# Computed data for crystals that contain tin: formation energy and density

We calculated the formation energy and density of 10 crystals that contain tin with r2SCAN in the unnamed plane-wave code. The table collects the results.

| crystal | formation energy (eV/atom) | density (g/cm³) |
|---|---|---|
| Cs4GeSnCl12 (R-3m) | -1.734 | 3.4 |
| KSnI3 (cubic perovskite) | -1.057 | 3.7 |
| HfSnSe4 (Imma) | -0.932 | 6.3 |
| Sn5PbTe6 (C2/m) | -0.301 | 6.6 |
| Ni6Sn2B (P-62m) | -0.129 | 9.0 |
| SnPbO3 (P4mm) | -1.572 | 9.0 |
| CuAg2Sn (Pmm2) | 0.088 | 9.5 |
| FeSn (CsCl type) | 0.629 | 9.8 |
| WSn2 (P6_222) | 0.570 | 12.0 |
| Ni2AuSn (Heusler) | -0.057 | 12.5 |

As a tendency, a higher density is found together with a higher formation energy. Compared with SnPbO3, HfSnSe4 has the higher formation energy (-0.932 eV/atom against -1.572 eV/atom), yet its density is lower, at 6.3 g/cm³ against 9.0 g/cm³. FeSn has the highest formation energy in the table (0.629 eV/atom), and Cs4GeSnCl12 has the lowest formation energy (-1.734 eV/atom).